The maximum atomic spin moment, surface energy and work function of films that contain vanadium, as calculated

Here are 11 films that contain vanadium with their maximum atomic spin moment, surface energy and work function, calculated with PBEsol using VASP.

| crystal | crystal structure | film | max. spin moment of an atom (μB) | surface energy (J/m²) | work function (eV) |
|---|---|---|---|---|---|
| VMnAs(100) | P4/nmm | 8.9 Å | 3.26 | 1.7 | 4.32 |
| VCr2O6(001) | P4_2/mnm | 12.8 Å | 2.26 | 1.6 | 4.40 |
| VSe(10-10) | NiAs type | 15.8 Å | 1.91 | 0.8 | 4.58 |
| NbVO4(100) | Imm2 | 7.9 Å | 1.68 | 0.6 | 4.14 |
| ZrVSe4(010) | Pc | 12.6 Å | 1.51 | 1.0 | 5.24 |
| VO2(100) | rutile | 11.4 Å | 1.26 | 0.7 | 5.76 |
| V2Te2S(11-20) | P-6m2 | 7.5 Å | 0.90 | 0.6 | 4.92 |
| Sr2VO4(001) | I4/mmm | 18.8 Å | 0.73 | 0.7 | 1.86 |
| TaVN2(11-20) | P-6m2 | 5.7 Å | 0.65 | 3.2 | 4.21 |
| VCo2Sn(110) | Heusler | 6.3 Å | 0.55 | 1.8 | 4.55 |
| VGaSb(0001) | P3_112 | 4.6 Å | 0.00 | 0.9 | 4.26 |

VMnAs(100) has the largest maximum atomic spin moment in the table, at 3.26 μB, and VGaSb(0001) the smallest, at 0.00 μB. I can't see any clear relation between the maximum atomic spin moment and the work function in this table.